Below are minimum direct gap and mean nearest-neighbour distance of 13 crystals of space group I-4, all computed with PBE using Quantum ESPRESSO.

```json
[
  {"crystal": "AlGaCu2Te4", "minimum direct gap (eV)": 0.51, "mean nearest-neighbour distance (Å)": 2.62},
  {"crystal": "In2CdTe4", "minimum direct gap (eV)": 0.82, "mean nearest-neighbour distance (Å)": 2.85},
  {"crystal": "Al2HgTe4", "minimum direct gap (eV)": 1.08, "mean nearest-neighbour distance (Å)": 2.69},
  {"crystal": "CaLa4CdSe8", "minimum direct gap (eV)": 1.28, "mean nearest-neighbour distance (Å)": 2.95},
  {"crystal": "Ga2CdSe4", "minimum direct gap (eV)": 1.33, "mean nearest-neighbour distance (Å)": 2.49},
  {"crystal": "Si4GePbN8", "minimum direct gap (eV)": 1.89, "mean nearest-neighbour distance (Å)": 1.78},
  {"crystal": "NaInW2O8", "minimum direct gap (eV)": 2.08, "mean nearest-neighbour distance (Å)": 1.91},
  {"crystal": "SnO2", "minimum direct gap (eV)": 2.19, "mean nearest-neighbour distance (Å)": 1.96},
  {"crystal": "HfZn4SiO8", "minimum direct gap (eV)": 2.48, "mean nearest-neighbour distance (Å)": 1.85},
  {"crystal": "Zn2WMoO8", "minimum direct gap (eV)": 3.03, "mean nearest-neighbour distance (Å)": 1.82},
  {"crystal": "SrCaWMoO8", "minimum direct gap (eV)": 3.72, "mean nearest-neighbour distance (Å)": 1.92},
  {"crystal": "CsLiWO4", "minimum direct gap (eV)": 4.75, "mean nearest-neighbour distance (Å)": 2.02},
  {"crystal": "LiSiBO4", "minimum direct gap (eV)": 6.93, "mean nearest-neighbour distance (Å)": 1.58}
]
```

The minimum direct gap spans from 0.51 eV for AlGaCu2Te4 to 6.93 eV for LiSiBO4. Where the minimum direct gap is larger, the mean nearest-neighbour distance is usually smaller. This does not hold for CsLiWO4 and Si4GePbN8. Although CsLiWO4 has the larger minimum direct gap (4.75 eV against 1.89 eV), its mean nearest-neighbour distance of 2.02 Å is larger than the 1.78 Å of Si4GePbN8. In a further exception, the minimum direct gap of CaLa4CdSe8 is larger than that of AlGaCu2Te4, 1.28 eV against 0.51 eV, while its mean nearest-neighbour distance is larger, 2.95 Å against 2.62 Å. Mean minimum direct gap: 3.60 eV for the 7 crystals that contain oxygen, 1.15 eV for the others.